We calculated maximum gap near the Fermi level, distance to the site's neighbours and change in volume per atom for 6 point defects in crystals that contain oxygen. The method was PBEsol and the program was VASP 6.6.1. The results are collected in the table below.

```
crystal,crystal structure,defect,max. gap near the Fermi level (eV),mean distance to neighbours (Å),change in volume (%)
MgCd3O4,P-43m,8.33% Y,0.440,2.1418,0.794
ScTaO4,Pc,"Hf-doped, cell of 24 atoms",3.096,2.1260,1.611
MgZn2O3,P-3m1,"Al-doped, +3% biaxial strain in the (0001) plane, cell of 24 atoms",1.254,1.9898,1.010
GeSnO4,P-42_1m,"Ga-doped, cell of 24 atoms",1.319,1.9910,-1.935
LiTaO3,R3c,"Ca-doped, cell of 40 atoms",3.401,2.3840,3.548
GaInO3,R-3,25% Pb,0.590,2.2879,6.239
```

For most crystals here, the change in volume per atom and the distance to the site's neighbours change in the same direction. A larger change in volume per atom usually comes with a larger distance to the site's neighbours. Not every pair fits. Compare Hf-doped ScTaO4 (change in volume per atom 1.611 %, distance to the site's neighbours 2.1260 Å) with MgCd3O4 with 8.33% Y (change in volume per atom 0.794 %, distance to the site's neighbours 2.1418 Å). The change in volume per atom is larger for Hf-doped ScTaO4, and yet the distance to the site's neighbours is smaller.